For 7 crystals of space group R3m, I ran r2SCAN calculations in the unnamed plane-wave code and collected the minimum direct gap, effective electron mass and volume per atom in the table below. The mean atomic mass follows from the formula alone and was not computed.

```
crystal   mean atomic mass (u)  minimum direct gap (eV)  electron mass (mₑ)  volume per atom (Å³)
In4AsP3                   78.4                    0.676                0.05                 26.42
MgZnSe2                   61.9                    2.241                0.16                 24.46
Ga4InP5                   54.9                    1.526                0.21                 21.32
Al4AsP3                   34.5                    2.628                0.32                 21.11
BaTiO3                    46.6                    3.256                1.29                 13.02
K2TaNbO6                  44.8                    2.635                0.58                 12.85
B4AsP3                    26.4                    2.978                0.30                 12.16
```

The extremes of the effective electron mass are BaTiO3 at 1.29 mₑ and In4AsP3 at 0.05 mₑ. There is a tendency for the minimum direct gap to be larger where the effective electron mass is larger. Ga4InP5 and MgZnSe2 go against this: the effective electron mass of Ga4InP5 is larger (0.21 mₑ against 0.16 mₑ), yet its minimum direct gap is smaller (1.526 eV against 2.241 eV). For the 4 crystals that contain phosphorus, the mean effective electron mass comes to 0.22 mₑ, compared with 0.68 mₑ for all other entries.